## Debye temperature, volume per atom and elastic constant C12 computed for crystals of space group P-6m2

This entry recorded the Debye temperature, volume per atom and elastic constant C12 of 9 crystals of space group P-6m2. All values were calculated at the PBEsol level with the unnamed plane-wave code.

| crystal | elastic Debye temperature (K) | volume per atom (Å³) | C12 (GPa) |
|---|---|---|---|
| WN2 | 686.69 | 9.42 | 194 |
| Ta3V2N5 | 703.69 | 9.80 | 202 |
| Fe7Ru | 678.86 | 10.31 | 198 |
| Zr2Mo3N5 | 669.14 | 10.69 | 175 |
| Zr2Ta2VN5 | 640.04 | 10.73 | 184 |
| NbCo6W | 525.84 | 11.32 | 200 |
| CuRu5 | 501.93 | 13.14 | 191 |
| ZrTaAlC | 478.96 | 15.36 | 96 |
| TiTaAg2 | 266.06 | 16.77 | 156 |

Of the crystals listed, TiTaAg2 had the largest volume per atom, 16.77 Å³, and WN2 had the smallest volume per atom, 9.42 Å³. The table showed a tendency for crystals of larger volume per atom to have a lower Debye temperature. Compared with WN2, Ta3V2N5 had a larger volume per atom, 9.80 Å³ against 9.42 Å³, but a higher Debye temperature, 703.69 K against 686.69 K, contrary to the tendency. For the 4 crystals that contain nitrogen, the mean volume per atom came to 10.16 Å³. The remaining crystals averaged 13.38 Å³.